For 13 crystals that contain boron, the density, minimum direct gap, formation energy and mean nearest-neighbour distance were calculated with PBE using VASP 6.6.1, and the results are given below.

```
crystal     structure  density (g/cm³)  minimum direct gap (eV)  formation energy (eV/atom)  mean nearest-neighbour distance (Å)
Al3B3PN5         P3m1             3.16                    1.055                       -0.82                                1.706
Al2B2PN3           Cm             3.10                    1.676                       -0.76                                1.703
BPO4           P3_121             2.93                    7.137                       -2.28                                1.483
Al4InBN6         P3m1             4.09                    1.265                       -0.86                                1.839
B4SbAsP2           Cm             4.52                    1.026                       -0.02                                2.012
Sc2PbB2Se7        R32             3.48                    1.902                       -0.63                                2.179
BPS4              I-4             2.40                    2.582                       -0.27                                1.959
CuBF4            Cmcm             3.00                    2.118                       -2.19                                1.502
RbCd2BO3F2        R32             3.46                    2.979                       -1.96                                1.911
B3BiO6             C2             4.52                    4.248                       -2.17                                1.458
MgZrB2O6          R-3             3.81                    4.303                       -2.82                                1.538
BNO4           P3_121             3.14                    5.074                       -0.55                                1.409
LaGa3B4O12        R32             4.72                    4.383                       -2.37                                1.522
```

The highest density belongs to LaGa3B4O12, at 4.72 g/cm³, while BPS4 has the lowest, at 2.40 g/cm³. In this table, the formation energy and the density show no clear relation. CuBF4 and B3BiO6 have nearly the same formation energy (-2.19 eV/atom and -2.17 eV/atom) but clearly different densities (3.00 g/cm³ and 4.52 g/cm³).